Calculated substitution energy, distance to the site's neighbours and gap between filled and empty levels for point defects in crystals that contain fluorine

The workflow computed substitution energy, distance to the site's neighbours and gap between filled and empty levels for 9 point defects in crystals that contain fluorine. It used r2SCAN as the method and GPAW 26.7.0 as the program. The results are collected in the following table.

```
crystal   crystal structure                      defect  substitution energy (eV)  mean distance to neighbours (Å)  gap between filled and empty levels (eV)
K2SiF6                Fm-3m  Rb-doped, cell of 36 atoms                      0.01                            2.930                                       8.5
KHF2                 I4/mcm  Rb-doped, cell of 32 atoms                      0.09                            2.831                                       8.0
KMgF3      cubic perovskite  Na-doped, cell of 35 atoms                      0.60                            2.780                                       8.0
CaF2               fluorite  Te-doped, cell of 24 atoms                     10.16                            2.540                                       1.8
NaBiF4                 R-3m  Cd-doped, cell of 24 atoms                      2.24                            2.377                                       0.0
Al2GaF9                Cmmm  Cl-doped, cell of 24 atoms                      3.94                            2.184                                       5.1
CdSnF6                  R-3  In-doped, cell of 32 atoms                      0.62                            2.130                                       0.0
Rb2NaYF6              Fm-3m  Zr-doped, cell of 40 atoms                      3.25                            2.114                                       0.0
AlF3                   R-3c  Si-doped, cell of 32 atoms                      6.69                            1.886                                       0.9
```

The substitution energy and the distance to the site's neighbours mostly move in opposite directions. Where the substitution energy is higher, the distance to the site's neighbours is usually smaller. The tendency does not hold for every pair. For Te-doped CaF2, the substitution energy is higher than for In-doped CdSnF6 (10.16 eV and 0.62 eV), but the distance to the site's neighbours is larger (2.540 Å and 2.130 Å). The 3 crystals that contain potassium have a mean substitution energy of 0.23 eV. The other crystals have a mean substitution energy of 4.48 eV.